Table of density of states near the Fermi level and mean nearest-neighbour distance for crystals that contain antimony

For 9 crystals that contain antimony, the table gives the density of states near the Fermi level and mean nearest-neighbour distance as calculated with rVV10 in VASP 6.6.1.

| crystal | DOS within 0.2 eV of the Fermi level (states/eV per atom) | mean nearest-neighbour distance (Å) |
|---|---|---|
| GaInSbN (R3m) | 0.25 | 2.2657 |
| AlGaSbN (R3m) | 0.25 | 2.1353 |
| V3Sb (Pm-3n) | 0.68 | 2.5525 |
| NbSbSe4 (P-6m2) | 0.83 | 2.7597 |
| AlGaSbN (P3m1) | 0.29 | 2.1354 |
| NbSbTe4 (P-6m2) | 0.88 | 2.9754 |
| SiPbSb2 (R3m) | 0.31 | 2.7280 |
| NbCoSb (half-Heusler) | 1.53 | 2.6133 |
| In4Sb3N (P-43m) | 0.45 | 2.5179 |

A higher density of states near the Fermi level mostly goes with a larger mean nearest-neighbour distance. The tendency does not hold for V3Sb and SiPbSb2: the density of states near the Fermi level of V3Sb is higher (0.68 states/eV per atom against 0.31 states/eV per atom), but its mean nearest-neighbour distance, 2.5525 Å, is smaller than that of SiPbSb2, 2.7280 Å. The 3 crystals that contain niobium have a mean density of states near the Fermi level of 1.08 states/eV per atom, the others one of 0.37 states/eV per atom.